**Indium vacancies in crystals that contain nitrogen: maximum shift of a host atom, maximum atomic spin moment and outward shift of the neighbours**

The table lists 8 indium vacancies in crystals that contain nitrogen. For each, it gives the maximum shift of a host atom, maximum atomic spin moment and outward shift of the neighbours. All values were calculated with PBEsol in VASP 6.6.1.

| crystal | crystal structure | defect | max. shift of a host atom (Å) | max. spin moment of an atom (μB) | mean outward shift of neighbours (Å) |
|---|---|---|---|---|---|
| Al2GaIn3N6 | P31m | In vacancy, cell of 35 atoms | 0.23 | 0.46 | 0.049 |
| Al2In5N7 | C2 | In vacancy (site 1 of 3), cell of 27 atoms | 0.25 | 0.46 | 0.207 |
| InAlN2 | I-42d | In vacancy, cell of 31 atoms | 0.35 | 0.16 | 0.343 |
| ScInN2 | P3m1 | In vacancy, cell of 35 atoms | 0.19 | 0.43 | 0.182 |
| AlGaIn2N4 | I-4 | In vacancy (site 1 of 2), +1.5% biaxial strain in the (001) plane, cell of 31 atoms | 0.35 | 0.17 | 0.348 |
| Al2GaInN4 | P-42m | In vacancy, cell of 31 atoms | 0.05 | 0.43 | 0.039 |
| GaInN2 | P-4m2 | In vacancy, cell of 31 atoms | 0.14 | 0.42 | 0.120 |
| AlIn5N6 | P3m1 | In vacancy (site 4 of 5), cell of 35 atoms | 0.25 | 0.48 | 0.185 |

Compare the outward shift of the neighbours with the maximum shift of a host atom. Crystals with a larger outward shift of the neighbours mostly have a larger maximum shift of a host atom too. This is a tendency, not a rule. An exception is the In vacancy in ScInN2 compared with the In vacancy in Al2GaIn3N6. Its outward shift of the neighbours is larger: 0.182 Å versus 0.049 Å. Its maximum shift of a host atom is smaller: 0.19 Å versus 0.23 Å.